Listed below are 8 crystals of three elements with their effective hole mass and effective electron mass. All values were computed with rMS-RPBEl using VASP.

```
crystal   structure  hole mass (mₑ)  electron mass (mₑ)
MgHgS2         P3m1           0.349                 0.1
MgCdS2         P3m1           0.580                 0.2
HfGeO4         Cmmm           1.722                 0.3
Ga2BP3         Imm2           0.255                 0.3
In2BP3         Imm2           0.193                 0.4
Sr2SiO4      I4/mmm           1.216                 0.4
Be5CdTe6       P31m           0.347                 0.7
CaPb3F8       Pm-3m           2.572                 2.1
```

No clear relation between effective hole mass and effective electron mass appears in this table. CaPb3F8 has the largest effective electron mass in the table, 2.1 mₑ. The smallest is that of MgHgS2, 0.1 mₑ.